For 12 crystals of space group Fm-3m, the band gap and volume per atom were calculated with PBEsol in Quantum ESPRESSO 7.5 and collected in the table below. The column of mean atomic mass was derived from the chemical formula alone and was not calculated.

\begin{tabular}{lrrr}
\hline
crystal & mean atomic mass (u) & band gap (eV) & volume per atom (Å³) \\
\hline
Li3Zn & 21.5 & 0.000 & 15.80 \\
Sr2TiFeO6 & 37.5 & 0.000 & 11.06 \\
ZrHfZn2O6 & 49.6 & 0.000 & 13.34 \\
K2TaCl6 & 52.4 & 0.000 & 26.00 \\
Cs2GePbCl6 & 75.8 & 1.195 & 31.67 \\
Cu3Sb & 78.1 & 0.000 & 14.37 \\
Cs2SnBr6 & 96.0 & 1.231 & 35.02 \\
Nb3In & 98.4 & 0.000 & 18.24 \\
Cs2KAlI6 & 109.3 & 1.794 & 43.57 \\
TaMo3 & 117.2 & 0.000 & 15.82 \\
Cs2AgSbI6 & 125.7 & 0.208 & 41.32 \\
AlRe3 & 146.4 & 0.000 & 14.30 \\
\hline
\end{tabular}

The volume per atom was largest for Cs2KAlI6 and smallest for Sr2TiFeO6, with values of 43.57 Å³ and 11.06 Å³. In most pairs of crystals, the one with the larger volume per atom also had the larger band gap. Not every pair followed it. Cs2AgSbI6 had a larger volume per atom than Cs2GePbCl6 (41.32 Å³ against 31.67 Å³), but a band gap of 0.208 eV, which was smaller than the 1.195 eV of Cs2GePbCl6.